# Surface energy, ionisation energy and mean nearest-neighbour distance of films that contain indium

Calculated values of surface energy, ionisation energy and mean nearest-neighbour distance for 10 films that contain indium are collected in the table. The calculations used PBE in VASP.

\begin{tabular}{lrrrrr}
\hline
crystal & crystal structure & film & surface energy (J/m²) & ionisation energy (eV) & mean nearest-neighbour distance (Å) \\
\hline
InTe(101) & I4/mcm & 11.0 Å & 0.3 & 4.65 & 2.91 \\
In3Sb2As(100) & I-4m2 & 4.6 Å & 0.3 & 4.80 & 2.74 \\
Ga2In3Sb4As(11-20) & R3m & 4.5 Å & 0.3 & 4.88 & 2.66 \\
In2SbAs(100) & Pmn2\_1 & 4.5 Å & 0.3 & 4.96 & 2.69 \\
Al3In2Sb4As(11-20) & R3m & 4.4 Å & 0.3 & 5.10 & 2.63 \\
GaIn2N3(100) & Cmc2\_1 & 15.6 Å & 1.4 & 5.17 & 2.03 \\
InP(110) & zinc blende & 6.2 Å & 0.6 & 5.22 & 2.56 \\
In5As2P3(11-20) & R3m & 4.3 Å & 0.4 & 5.28 & 2.55 \\
InAlN2(11-20) & P3m1 & 6.7 Å & 1.3 & 5.41 & 1.91 \\
In2Ge2O7(110) & C2/m & 16.0 Å & 0.8 & 7.36 & 1.84 \\
\hline
\end{tabular}

In most cases, the ionisation energy is lower where the mean nearest-neighbour distance is larger. In2SbAs(100) runs against this: its mean nearest-neighbour distance is larger than that of Ga2In3Sb4As(11-20) (2.69 Å against 2.66 Å), yet its ionisation energy, 4.96 eV, is higher than the 4.88 eV of Ga2In3Sb4As(11-20).